### Computed minimum direct gap and formation energy of crystals that contain oxygen

For 10 crystals that contain oxygen we computed the minimum direct gap and formation energy at the PBEsol level in GPAW. The results are given in the following table. The mean atomic mass is not a calculated result. It follows directly from the formula.

```
crystal	structure	mean atomic mass (u)	minimum direct gap (eV)	formation energy (eV/atom)
ZrSi3O8	P3	25	5.2	-2.86
HfSiGe2O8	P3	40	4.3	-2.25
BaSeO3	P2_1/m	53	3.7	-1.95
ScPb2SbO6	Fm-3m	68	2.6	-1.91
Mg2CrMoO8	Amm2	27	2.6	-2.24
SrZrAl2O6	P4/mmm	33	2.3	-3.00
BaHfAg2O4	C2/m	74	2.3	-1.98
La3GeN3O2	Fmm2	63	2.1	-1.87
Ba3TiSn2O9	P4/mmm	56	1.8	-2.59
SrAl2SnO6	I-42m	36	1.0	-2.52
```

- For the formation energy, the range runs from -3.00 eV/atom for SrZrAl2O6 up to -1.87 eV/atom for La3GeN3O2.
- Broadly speaking, the crystals whose formation energy is higher are also the ones whose mean atomic mass is higher.
- One exception is Mg2CrMoO8 compared with Ba3TiSn2O9: Mg2CrMoO8 has the higher formation energy of the two (-2.24 eV/atom against -2.59 eV/atom), yet its mean atomic mass is lower (27 u against 56 u).
- A good pair to compare is BaSeO3 and BaHfAg2O4. Their formation energies are close, at -1.95 eV/atom and -1.98 eV/atom, while their mean atomic masses are well apart, at 53 u and 74 u.